**Band gap, density and lattice parameter a of crystals of space group Fm-3m that contain bromine**

The values in the following table, the band gap, density and lattice parameter a of 10 crystals of space group Fm-3m that contain bromine, were obtained from PBE calculations in VASP 6.6.1.

\begin{tabular}{lrrr}
\hline
crystal & band gap (eV) & density (g/cm³) & a (Å) \\
\hline
Cs2PtBr6 & 1.42 & 4.6 & 11.05 \\
Cs2AlAgBr6 & 1.19 & 4.5 & 10.93 \\
Cs2TlAsBr6 & 1.26 & 4.3 & 11.66 \\
K2WBr6 & 0.00 & 4.2 & 10.56 \\
Cs2LiInBr6 & 1.57 & 4.2 & 11.09 \\
K2SeBr6 & 1.67 & 3.5 & 10.69 \\
Cs2ScTlBr6 & 3.05 & 4.1 & 11.75 \\
Cs2GaAgBr6 & 0.00 & 4.6 & 10.97 \\
Rb2ScAgBr6 & 2.75 & 4.0 & 11.05 \\
Cs2TlAuBr6 & 0.00 & 5.2 & 11.34 \\
\hline
\end{tabular}

The density and the band gap largely run against each other: a higher density usually comes with a smaller band gap. One exception is Cs2PtBr6, which has a higher density than K2WBr6 (4.6 g/cm³ against 4.2 g/cm³) but a larger band gap (1.42 eV against 0.00 eV). The same departure appears when Cs2ScTlBr6 is set against K2SeBr6, since Cs2ScTlBr6 has the higher density of the two (4.1 g/cm³ versus 3.5 g/cm³) while its band gap is larger, at 3.05 eV as opposed to 1.67 eV. Because PBE tends to give slightly larger volumes than measured, the densities it yields are usually slightly too low.